Poisson's ratio, lattice parameter a and estimated Vickers hardness of crystals of space group P3m1 that contain arsenic, calculated values

The following table reports calculated Poisson's ratio, lattice parameter a and estimated Vickers hardness for 10 crystals of space group P3m1 that contain arsenic. The calculations were made with PET-MAD-S 1.6, and UPET was used throughout.

\begin{tabular}{lrrr}
\hline
crystal & Poisson's ratio & a (Å) & estimated Vickers hardness (GPa) \\
\hline
B8Sb3As2P3 & 0.18 & 3.437 & 16.40 \\
Ga2AsP & 0.24 & 3.930 & 6.75 \\
GaAlAs2 & 0.25 & 4.002 & 6.05 \\
GaInAs2 & 0.27 & 4.151 & 4.78 \\
GaIn2Sb2As & 0.28 & 4.423 & 3.77 \\
Al3In3Sb4As2 & 0.29 & 4.391 & 3.71 \\
Al2In4As5P & 0.29 & 4.178 & 4.60 \\
GaIn2SbAs2 & 0.29 & 4.306 & 3.81 \\
In4SbAs2P & 0.30 & 4.333 & 3.77 \\
Ga2InAsN2 & 0.31 & 3.551 & 7.43 \\
\hline
\end{tabular}

The estimated Vickers hardness generally decreases as the lattice parameter a increases. Where the lattice parameter a is larger, the estimated Vickers hardness is for the most part lower. The tendency does not hold for GaIn2Sb2As and Al3In3Sb4As2. With a lattice parameter a of 4.423 Å, GaIn2Sb2As lies above Al3In3Sb4As2 at 4.391 Å, yet the estimated Vickers hardness of GaIn2Sb2As is higher, with 3.77 GPa against 3.71 GPa. Of the crystals in the table, GaIn2Sb2As has the largest lattice parameter a, at 4.423 Å, and B8Sb3As2P3 the smallest, at 3.437 Å.